Surface energy, density of states near the Fermi level, work function and mean nearest-neighbour distance across films that contain iridium

Here are 10 films that contain iridium, each with its surface energy, density of states near the Fermi level, work function and mean nearest-neighbour distance. The numbers come from calculations with PBEsol, run in VASP 6.6.1.

| crystal | crystal structure | film | surface energy (J/m²) | DOS within 0.2 eV of the Fermi level (states/eV per atom) | work function (eV) | mean nearest-neighbour distance (Å) |
|---|---|---|---|---|---|---|
| Ni2Ir3(100) | C2/m | 3.8 Å | 2.98 | 1.804 | 5.4 | 2.51 |
| PdIr(11-20) | R-3m | 6.8 Å | 2.59 | 1.760 | 4.9 | 2.61 |
| PtIr3(010) | Pmmn | 3.8 Å | 2.97 | 1.704 | 5.9 | 2.59 |
| CoAgIr(100) | Imm2 | 6.7 Å | 2.32 | 1.312 | 4.4 | 2.50 |
| ZnIrRuSn(110) | P4mm | 6.6 Å | 1.56 | 0.985 | 4.8 | 2.61 |
| ZrTaIr2Si2(100) | Pmn2_1 | 7.7 Å | 2.92 | 0.684 | 4.6 | 2.45 |
| IrSn4(001) | Ccce | 12.6 Å | 1.08 | 0.591 | 4.3 | 2.67 |
| Al3Ir(010) | C2/m | 8.7 Å | 1.69 | 0.453 | 4.4 | 2.57 |
| CoNiIrSi6(100) | I4mm | 7.7 Å | 1.60 | 0.314 | 4.9 | 2.31 |
| BaIr2P2(101) | I4/mmm | 7.5 Å | 1.00 | 0.261 | 4.0 | 2.47 |

Crystals with a higher surface energy tend to have a higher density of states near the Fermi level as well. ZrTaIr2Si2(100) and CoAgIr(100) go against this tendency. ZrTaIr2Si2(100) has the higher surface energy, 2.92 J/m² against 2.32 J/m². Yet its density of states near the Fermi level is lower, 0.684 states/eV per atom against 1.312 states/eV per atom. At the top of the surface energy scale sits Ni2Ir3(100), with 2.98 J/m². At the bottom sits BaIr2P2(101), with 1.00 J/m². By surface energy, PtIr3(010) and ZrTaIr2Si2(100) are close to twins, at 2.97 J/m² and 2.92 J/m². By density of states near the Fermi level, they are clearly apart, at 1.704 states/eV per atom and 0.684 states/eV per atom.